Worked example: degree of spin polarisation near the Fermi level, net spin moment per atom and density of states near the Fermi level of crystals of space group P-6m2

Below you will find 9 crystals of space group P-6m2, together with their degree of spin polarisation near the Fermi level, net spin moment per atom and density of states near the Fermi level. These numbers were calculated using VASP and PW91. The crystal structures used here had already been relaxed with PBE, which is a different method.

```
crystal      degree of spin polarisation (%)  net moment per atom (μB)  DOS within 0.2 eV of the Fermi level (states/eV per atom)
Sc2MnSiN4                              43.32                      0.53                                                       0.25
Sc2Ni2I3N3                             26.52                      0.13                                                       0.32
Sc2Ni2Br3N3                            24.66                      0.21                                                       0.38
Sc2CrSiN4                              14.21                      0.39                                                       0.41
Ca3VAs2C                               22.05                      0.32                                                       0.59
Fe2GeP                                 36.59                      0.60                                                       0.67
Sc2CoSiN4                              15.19                      0.17                                                       0.77
Fe2SbP                                 25.22                      0.38                                                       0.94
Fe2BiP                                 66.82                      0.50                                                       1.24
```

- The highest density of states near the Fermi level in this table is that of Fe2BiP, 1.24 states/eV per atom, while the lowest is that of Sc2MnSiN4, 0.25 states/eV per atom.
- If you compare the density of states near the Fermi level with the net spin moment per atom, you will not find any clear pattern here.
- If we pick out the 3 crystals that contain phosphorus, their average density of states near the Fermi level is 0.95 states/eV per atom. For the others, it is 0.45 states/eV per atom.